For 7 crystals that contain germanium, the densities of states near the Fermi level were calculated with WC. The calculations were run in FLEUR, and the results are collected in the table below. Each crystal structure had first been relaxed using PBE. The mean atomic mass requires no calculation of the crystal. It is fixed by the composition.

| crystal | DOS within 0.2 eV of the Fermi level (states/eV per atom) | mean atomic mass (u) |
|---|---|---|
| Co3PdSi3Ge (R3) | 0.44 | 55 |
| Si2GeSn (R3m) | 0.07 | 62 |
| CoNiGe2 (Pmn2_1) | 0.40 | 66 |
| Fe6PtGe (P4/mmm) | 0.80 | 75 |
| LaNi2Ge2 (I4/mmm) | 0.82 | 80 |
| PdPtSiGe (Pmn2_1) | 0.25 | 101 |
| ZrHfGe2 (Immm) | 0.40 | 104 |

There is no discernible relation between the density of states near the Fermi level and the mean atomic mass in these data. The density of states near the Fermi level ranges from 0.07 states/eV per atom for Si2GeSn to 0.82 states/eV per atom for LaNi2Ge2.